## Crystals of space group P6_3/mmc that contain oxygen: band gap, maximum zone-centre phonon frequency without LO shift, minimum optical phonon frequency and density

For 12 crystals of space group P6_3/mmc that contain oxygen, the table gives the band gap, maximum zone-centre phonon frequency without LO shift, minimum optical phonon frequency and density obtained from PBE calculations in the unnamed code.

```
crystal    band gap (eV)  max. phonon at Γ, no LO shift (cm⁻¹)  min. optical phonon at Γ (cm⁻¹)  density (g/cm³)
AgBiO2              0.76                                566.68                             13.6             7.64
GaAgO2              0.59                                651.84                             37.2             6.97
GaInO3              1.34                                625.72                             81.0             6.45
MnAgO2              0.00                                527.11                             40.0             6.36
InCuO2              0.23                                676.43                             38.0             6.14
YAgO2               2.50                                620.94                             32.4             5.64
Zn4AlInO7           1.23                                698.38                             26.8             5.51
ScZn4InO7           1.24                                643.19                             27.3             5.33
ScInO3              2.24                                612.25                             68.0             5.24
KBa3Ru2O9           0.00                                747.93                            -62.9             5.18
LiInO2              1.86                                887.47                            -94.1             4.59
LiGaO2              2.68                                924.73                           -191.7             4.05
```

At 7.64 g/cm³, the density of AgBiO2 is the highest in the set. That of LiGaO2, 4.05 g/cm³, is the lowest. Crystals with a higher density mostly have a lower maximum zone-centre phonon frequency without LO shift. With a density of 6.97 g/cm³, GaAgO2 exceeds ScInO3 (5.24 g/cm³) in this respect, yet the maximum zone-centre phonon frequency without LO shift of GaAgO2, 651.84 cm⁻¹, is higher than that of ScInO3, 612.25 cm⁻¹. The 4 crystals that contain silver have a mean density of 6.65 g/cm³, the others one of 5.31 g/cm³.

Usually, PBE overestimates volumes slightly, and the densities are then slightly lower than measured. Negative entries in the phonon table stand for imaginary frequencies. Where one appears, the structure is not stable in the form considered. It remains open from calculations of this kind whether all these crystals can be made, since some exist only on paper.